Lattice parameter c, band gap and density of crystals of space group P-31m that contain tellurium

Below are lattice parameter c, band gap and density of 6 crystals of space group P-31m that contain tellurium, calculated with r2SCAN+rVV10 using the unnamed plane-wave code.

| crystal | c (Å) | band gap (eV) | density (g/cm³) |
|---|---|---|---|
| AlSnTe3 | 7.32 | 0.78 | 5.4 |
| AlGeTe3 | 7.17 | 1.36 | 5.4 |
| AlSiTe3 | 7.15 | 1.39 | 5.0 |
| Ge2Te3 | 7.08 | 0.00 | 5.9 |
| Mg5ZnTe6 | 6.79 | 0.30 | 5.2 |
| AlPbTe3 | 6.63 | 0.00 | 6.5 |

As a rule, the entries with a larger lattice parameter c are also those with a larger band gap. AlSnTe3 and AlSiTe3 go against this: AlSnTe3 has the larger lattice parameter c of the two (7.32 Å against 7.15 Å), yet its band gap is smaller, 0.78 eV against 1.39 eV.

Lattice parameter c ranges from 6.63 Å for AlPbTe3 up to 7.32 Å for AlSnTe3. In AlSiTe3 7.15 Å, AlGeTe3 7.17 Å, AlSnTe3 7.32 Å, AlPbTe3 6.63 Å, only one element changes, going down a group, but the lattice parameter c shows no steady direction.